## Computed maximum atomic spin moment and band gap for crystals of space group P312

Calculated values of maximum atomic spin moment and band gap for 6 crystals of space group P312 are collected in the table. The calculations used r2SCAN in GPAW. The mean atomic mass needs no calculation of the crystal, since the formula fixes it.

```
crystal	max. spin moment of an atom (μB)	mean atomic mass (u)	band gap (eV)
KMnAgCl6	3.06	46.1	0.60
KLiMnCl6	3.00	34.9	1.75
KNaMnCl6	3.00	36.6	1.74
LaCrTeO6	2.69	46.1	2.21
KMgNiIO6	1.68	34.5	2.39
BaWMoO6	1.55	57.0	0.00
```

At the top of the range, KMnAgCl6 reaches a maximum atomic spin moment of 3.06 μB. At the bottom stands BaWMoO6 with 1.55 μB. Comparing the mean atomic mass with the maximum atomic spin moment row by row gives no clear pattern. For the 3 crystals that contain chlorine, the mean maximum atomic spin moment comes to 3.02 μB. The other crystals give a mean of 1.97 μB.